Computed ionisation energy and minimum direct gap of films with (110) faces

Each row holds one of 17 films with (110) faces. The columns give ionisation energy and minimum direct gap. The values come from calculations with PBE in CP2K. The structures used here come from an earlier relaxation with PBEsol.

```
crystal         crystal structure                    film  ionisation energy (eV)  minimum direct gap (eV)
TiPtGe(110)          half-Heusler                  12.5 Å                    4.24                     0.18
Sn4PbSe5(110)              I4/mmm                   9.0 Å                    4.04                     0.25
InBi(110)             zinc blende                   9.5 Å                    4.09                     0.27
YSc4GaN6(110)                   –  9 Å, Ga at the surface                    4.38                     0.38
K3Sb(110)                   Fm-3m                  11.9 Å                    2.66                     0.42
Pb4TeSe2S(110)               P4mm                  15.4 Å                    4.34                     0.44
Sc3AlInN5(110)               I4mm                   4.5 Å                    3.81                     0.73
InCuSe2(110)                I-42d                   4.1 Å                    5.27                     1.33
CdTe(110)             zinc blende                  11.5 Å                    5.18                     1.51
GaAlP2(110)                 I-42d                   7.7 Å                    5.59                     1.71
GeSnO4(110)                I4_1md                   6.9 Å                    8.06                     1.72
GaInP2(110)                 I-42d                   4.0 Å                    5.63                     2.05
CuBS2(110)                  I-42d                   3.5 Å                    5.84                     2.16
Zn2SiO4(110)                I-42d                  12.4 Å                    7.72                     2.30
SiGeO4(110)                I4_1md                   4.3 Å                    8.65                     3.19
Si2N2O(110)                Cmc2_1                  18.8 Å                    6.85                     4.05
HfSiO4(110)              I4_1/amd                   9.3 Å                    7.91                     4.46
```

At 4.46 eV, HfSiO4(110) has the largest minimum direct gap in the table. At the other end stands TiPtGe(110), with 0.18 eV. Where the ionisation energy is higher, the minimum direct gap is usually larger too. One exception is TiPtGe(110). Its ionisation energy of 4.24 eV exceeds the 2.66 eV of K3Sb(110). Its minimum direct gap, 0.18 eV, is nevertheless smaller than the 0.42 eV of K3Sb(110).